**Scandium-doped crystals, calculated maximum gap near the Fermi level and change in volume per atom**

Calculations with r2SCAN in the unnamed plane-wave code gave the maximum gap near the Fermi level and change in volume per atom of 6 scandium-doped crystals, which are listed here.

```
crystal   crystal structure                      defect  max. gap near the Fermi level (eV)  change in volume (%)
PbS               rock salt  Sc-doped, cell of 54 atoms                                0.86                -1.073
BaLaAlS4             P2_1/m  Sc-doped, cell of 28 atoms                                2.17                -1.686
CdS               rock salt  Sc-doped, cell of 32 atoms                                0.77                 0.117
WO3                  P6/mmm  Sc-doped, cell of 24 atoms                                0.55                 4.246
Sr2Ti3O8               C2/m  Sc-doped, cell of 26 atoms                                3.12                 2.320
InCuSe2               I-42d  Sc-doped, cell of 32 atoms                                0.29                -0.190
```

The maximum gap near the Fermi level ranges from 0.29 eV for Sc-doped InCuSe2 to 3.12 eV for Sc-doped Sr2Ti3O8. No consistent relation between the change in volume per atom and the maximum gap near the Fermi level is apparent here.